The table below lists the volume per atom and density of 11 crystals that contain beryllium, calculated with PBE in the unnamed code. The mean atomic mass in the table is not a result of the calculations. It follows directly from the chemical formula.

```
crystal,structure,mean atomic mass (u),volume per atom (Å³),density (g/cm³)
Be3AgRh4,P-6m2,68,12.42,9.13
BeTe,P6/mmm,68,21.11,5.37
Be4Sb3,Im-3m,57,18.90,5.04
Be3CdSe4,I-42m,57,19.97,4.73
MgBe2Te3,Cm,71,26.21,4.49
Be3Se2O,P3m1,33,13.93,3.99
Cs2BeSe2,P6/mmm,87,38.09,3.77
Be2Se,Pnnm,32,15.84,3.39
Cs2Be,antifluorite,92,62.34,2.44
Be2C3,R-3m,11,9.72,1.85
BeH2,P4_1,4,9.04,0.68
```

The volume per atom ranges from 9.04 Å³ for BeH2 to 62.34 Å³ for Cs2Be. Crystals with a larger volume per atom tend to have a higher mean atomic mass as well. Be4Sb3 and Be3AgRh4 go against this tendency. The volume per atom is 18.90 Å³ for Be4Sb3 and 12.42 Å³ for Be3AgRh4, so it is larger for Be4Sb3, but the mean atomic mass of Be4Sb3 is lower: 57 u compared with 68 u.

As a rule, PBE gives slightly too large volumes and hence slightly too low densities.